The values below are calculated, not measured. They give the minimum direct gaps of 10 crystals that contain titanium, from PBE+U runs in SIESTA. We did not relax the structures again. They had been relaxed with PBE before. Unlike the other columns, the mean atomic mass follows directly from the formula.

\begin{tabular}{lrrr}
\hline
crystal & structure & minimum direct gap (eV) & mean atomic mass (u) \\
\hline
CaTiO3 & cubic perovskite & 2.7 & 27.19 \\
SrCaTi2O6 & I-42m & 2.5 & 31.94 \\
SrCaTi2O6 & Pmm2 & 2.7 & 31.94 \\
SrCaTi2O6 & P4mm & 2.9 & 31.94 \\
SrTiO3 & cubic perovskite & 2.6 & 36.70 \\
Zr3TiO8 & Amm2 & 3.3 & 37.46 \\
BaSrTi2O6 & Amm2 & 2.7 & 41.67 \\
BaTiO3 & Amm2 & 3.3 & 46.64 \\
La2TiZnO6 & R-3 & 3.5 & 48.71 \\
TiTa2SnO8 & I-42m & 0.7 & 54.71 \\
\hline
\end{tabular}

Of all crystals here, La2TiZnO6 has the largest minimum direct gap. Its value is 3.5 eV. The smallest minimum direct gap belongs to TiTa2SnO8, with 0.7 eV. We see no clear link between the mean atomic mass and the minimum direct gap in these data. The calculations say nothing about whether each crystal can be made. Some of them exist only on paper.